Results for crystals that contain tin: density, formation energy and mean nearest-neighbour distance

Using VASP 6.6.1 with AM05, I calculated the density, formation energy and mean nearest-neighbour distance of 6 crystals that contain tin, as listed below. The mean atomic mass did not need a calculation and simply followed from the chemical formula.

| crystal | density (g/cm³) | formation energy (eV/atom) | mean nearest-neighbour distance (Å) | mean atomic mass (u) |
|---|---|---|---|---|
| Nb3Sn (Pm-3n) | 9.014 | -0.230 | 2.713 | 99 |
| Cu3Pd3Sn2 (P-6m2) | 10.448 | -0.300 | 2.685 | 93 |
| Ge3SnSe4 (C2/m) | 5.944 | -0.275 | 2.764 | 82 |
| Ge3SnS4 (C2/m) | 4.748 | -0.238 | 2.627 | 58 |
| Ge3SnTe4 (C2/m) | 6.473 | -0.126 | 2.958 | 106 |
| Sc3Mn3Sn2 (P-6m2) | 6.160 | -0.069 | 2.888 | 67 |

- Crystals with a higher formation energy mostly had a larger mean nearest-neighbour distance as well.
- One exception was Nb3Sn: its formation energy was higher than that of Ge3SnSe4 (-0.230 eV/atom against -0.275 eV/atom), yet its mean nearest-neighbour distance was smaller (2.713 Å against 2.764 Å).
- Down one group, the mean nearest-neighbour distance increased at each step, as the series Ge3SnS4 2.627 Å, Ge3SnSe4 2.764 Å, Ge3SnTe4 2.958 Å showed.